### Worked example: elastic constant C11 and bulk modulus of crystals of four elements

The table below lists the elastic constant C11 and bulk modulus of 9 crystals of four elements, all calculated with PET-OMat-S in UPET.

```
crystal      structure  C11 (GPa)  bulk modulus (GPa)
TaMo2CN2          P3m1     582.53               337.2
NbCr4MoC6        P-6m2     581.11               332.6
Nb3Co3SiGe2      P-62m     283.48               188.2
Ti2WSiC4          P3m1     269.69               180.5
Ti2CoCuSn2        P3m1     191.81               104.6
InCoAgPd          P3m1     119.52               102.5
Li2TiWO6            R3     220.32                85.2
GaIn2BSb4          R3m      68.42                45.0
CdHg6Te4Se3        R3m      58.31                35.6
```

Crystals with a higher bulk modulus mostly have a higher elastic constant C11 as well. A case that runs against it is Ti2CoCuSn2, whose bulk modulus of 104.6 GPa exceeds the 85.2 GPa of Li2TiWO6, while its elastic constant C11 of 191.81 GPa is lower than the value for Li2TiWO6, 220.32 GPa. Of the crystals in the table, 3 contain carbon. Their mean elastic constant C11 is 477.78 GPa, compared with 156.98 GPa for all the others.

Calculations of this kind do not tell us whether all of these crystals can be made. Some of them exist only on paper.